In this example we consider 8 sheets that contain sulfur. For each of them the ionisation energy, electron affinity and band gap were calculated at the PBE level using CP2K, and the results are collected in the following table. The crystal structures used here had previously been relaxed with PBEsol.

```
crystal,ionisation energy (eV),electron affinity (eV),band gap (eV)
Zr3Se2S4,6.2,5.4,0.8
ZrHf3Se7S,5.6,5.1,0.5
Bi2Te2S,4.7,3.7,1.0
WMo2S6,5.9,4.1,1.8
Sn2SeS3,6.3,5.3,0.9
NbSeSBr2,5.3,3.8,1.5
Sc6Te2Se3S4,6.2,4.9,1.2
Bi6Te6Se2S,4.7,3.7,1.0
```

When we compare ionisation energy and electron affinity, we find that the two tend to rise together: a higher ionisation energy mostly goes with a larger electron affinity. Not every crystal fits this picture. For WMo2S6 the ionisation energy is 5.9 eV, which is higher than the 5.6 eV of ZrHf3Se7S, but for ZrHf3Se7S the electron affinity is 5.1 eV, and that of WMo2S6, 4.1 eV, is smaller. The 3 crystals that contain tellurium have a mean electron affinity of 4.1 eV, while the others have a mean of 4.7 eV.